Table of volume per atom and density for crystals of two elements

The unnamed code was used to calculate volume per atom and density at the PBEsol level for 10 crystals of two elements, and the table reports the values obtained. The mean atomic mass is not a calculated result. It follows directly from the chemical formula.

```
crystal	structure	volume per atom (Å³)	mean atomic mass (u)	density (g/cm³)
Bi2Pt	Pa-3	25.3	204	13.4
BiS	rock salt	25.1	121	8.0
WC	zinc blende	12.7	98	12.8
SbSe2	P6_3/mmc	24.7	93	6.3
MnGa3	Fm-3m	14.2	66	7.7
MoP	WC type	13.8	63	7.6
Cr2As	P4/nmm	12.7	60	7.8
ZnS	rock salt	15.8	49	5.1
CuO	rock salt	9.1	40	7.3
NaCl	P6_3/mmc	26.9	29	1.8
```

The largest value of density is found for Bi2Pt, the smallest for NaCl. The two values are 13.4 g/cm³ and 1.8 g/cm³. On the whole, mean atomic mass follows density. Entries with a higher density mostly show a higher mean atomic mass.

Cr2As and SbSe2 deviate from this tendency. Cr2As has the higher density of the two (7.8 g/cm³ against 6.3 g/cm³), yet its mean atomic mass is lower than that of SbSe2 (60 u against 93 u). SbSe2 has the heavier atoms, yet the lower density. This follows from its volume per atom of 24.7 Å³, compared with 12.7 Å³ for Cr2As: the gain in volume exceeds the gain in mass.